**Table: maximum gap near the Fermi level and maximum atomic spin moment of point defects in crystals that contain chlorine**

The table below lists the maximum gap near the Fermi level and maximum atomic spin moment of 7 point defects in crystals that contain chlorine, calculated with mBJ in VASP. Structural relaxation was done beforehand, with r2SCAN.

| crystal | crystal structure | defect | max. gap near the Fermi level (eV) | max. spin moment of an atom (μB) |
|---|---|---|---|---|
| Rb2PbCl6 | Fm-3m | Bi-doped, cell of 36 atoms | 3.515 | 0.1 |
| Hg3S2Cl2 | I2_13 | 25% Se | 1.607 | 0.5 |
| YClO | P4/nmm | Ba-doped, cell of 24 atoms | 5.773 | 0.2 |
| Ba2BiSbCl2O4 | Amm2 | Bi-on-Ba antisite (site 2 of 2), cell of 30 atoms | 2.404 | 0.5 |
| BaClF | P4/nmm | Se-doped, cell of 24 atoms | 3.330 | 0.6 |
| KCl | rock salt | Cl vacancy, cell of 31 atoms | 4.204 | 0.0 |
| CsCl | rock salt | Cs vacancy, cell of 31 atoms | 7.337 | 0.1 |

Of the crystals in the table, Se-doped BaClF has the largest maximum atomic spin moment (0.6 μB) and the Cl vacancy in KCl the smallest maximum atomic spin moment (0.0 μB). On the whole, the maximum atomic spin moment is smaller where the maximum gap near the Fermi level is larger. Compare Ba-doped YClO with Bi-doped Rb2PbCl6: Ba-doped YClO has the larger maximum gap near the Fermi level (5.773 eV against 3.515 eV) but the larger maximum atomic spin moment (0.2 μB against 0.1 μB).